### Mean nearest-neighbour distance, shear modulus and Debye temperature across crystals of space group C2/m

The following table gathers the mean nearest-neighbour distance, shear modulus and Debye temperature of 8 crystals of space group C2/m. All values come from calculations with SevenNet-l3i5+D3(BJ), carried out in SevenNet.

| crystal | mean nearest-neighbour distance (Å) | shear modulus (GPa) | elastic Debye temperature (K) |
|---|---|---|---|
| Sc4InN5 | 2.231 | 124.09 | 710.7 |
| YInN2 | 2.314 | 84.48 | 480.0 |
| Na2HfZnO4 | 2.172 | 55.63 | 434.4 |
| AlInCu2O4 | 1.898 | 52.09 | 439.2 |
| LaAlCu2O4 | 1.903 | 40.50 | 382.1 |
| Na3Ag2Cl5 | 2.769 | 11.98 | 220.5 |
| Cd3Bi2S2Cl8 | 2.620 | 10.44 | 168.8 |
| Hg3Sb2S2Cl8 | 2.521 | 9.39 | 153.8 |

The table suggests that the Debye temperature generally follows the shear modulus: crystals whose shear modulus is higher mostly have a Debye temperature that is higher too. Looking closely, Na2HfZnO4 and AlInCu2O4 do not fit the pattern. The shear modulus is 55.63 GPa for Na2HfZnO4 and 52.09 GPa for AlInCu2O4, while the Debye temperature is 434.4 K for Na2HfZnO4 and 439.2 K for AlInCu2O4, so the Debye temperature of Na2HfZnO4 is lower. In the table, Sc4InN5 has the highest shear modulus and Hg3Sb2S2Cl8 the lowest, with values of 124.09 GPa and 9.39 GPa respectively. Averaging over the 3 crystals that contain indium, we obtain a shear modulus of 86.89 GPa, whereas the rest of the table gives 25.59 GPa.